The table holds calculated lattice parameter a and heat capacity at 300 K for 8 crystals of the Cu3Au type. The method was PET-OMAD-S, and the program was UPET.

| crystal | a (Å) | isobaric heat capacity at 300 K (J/(K·mol of atoms)) |
|---|---|---|
| YPt3 | 4.0600 | 25 |
| Ag3Rh | 3.9831 | 25 |
| Pd3Sn | 3.9721 | 25 |
| ScPt3 | 3.9504 | 24 |
| PdPt3 | 3.9004 | 25 |
| PdIr3 | 3.8368 | 25 |
| RhIr3 | 3.8169 | 24 |
| Mn3Fe | 3.4451 | 23 |

- Sort the crystals by heat capacity at 300 K. The lattice parameter a then mostly grows as well. So a higher heat capacity at 300 K tends to mean a larger lattice parameter a.
- PdIr3 has a higher heat capacity at 300 K than ScPt3 (25 J/(K·mol of atoms) against 24 J/(K·mol of atoms)). Yet its lattice parameter a is smaller: 3.8368 Å against 3.9504 Å.
- The lattice parameter a ranges from 3.4451 Å for Mn3Fe to 4.0600 Å for YPt3.